Comparing crystals of the CdI2 type by mean nearest-neighbour distance and lattice parameter c

For 10 crystals of the CdI2 type, we calculated the mean nearest-neighbour distance and lattice parameter c with LDA, using CP2K 2026.2, and gathered the results in the table.

\begin{tabular}{lrr}
\hline
crystal & mean nearest-neighbour distance (Å) & c (Å) \\
\hline
CoSi2 & 2.2922 & 5.286 \\
Al2Ni & 2.4196 & 5.970 \\
SiSe2 & 2.4514 & 6.037 \\
FeTe2 & 2.5541 & 5.672 \\
ZrSe2 & 2.6574 & 5.998 \\
VTe2 & 2.6584 & 6.431 \\
SnSe2 & 2.6998 & 5.901 \\
TiTe2 & 2.7288 & 6.419 \\
MnI2 & 2.8421 & 6.617 \\
ZrTe2 & 2.8644 & 6.570 \\
\hline
\end{tabular}

ZrTe2 has the largest mean nearest-neighbour distance in the table, at 2.8644 Å, and CoSi2 the smallest, at 2.2922 Å. There is a clear tendency here for a larger lattice parameter c to come with a larger mean nearest-neighbour distance. SiSe2 and SnSe2 go against this trend. SiSe2 has the larger lattice parameter c (6.037 Å against 5.901 Å), yet its mean nearest-neighbour distance is smaller, at 2.4514 Å against 2.6998 Å.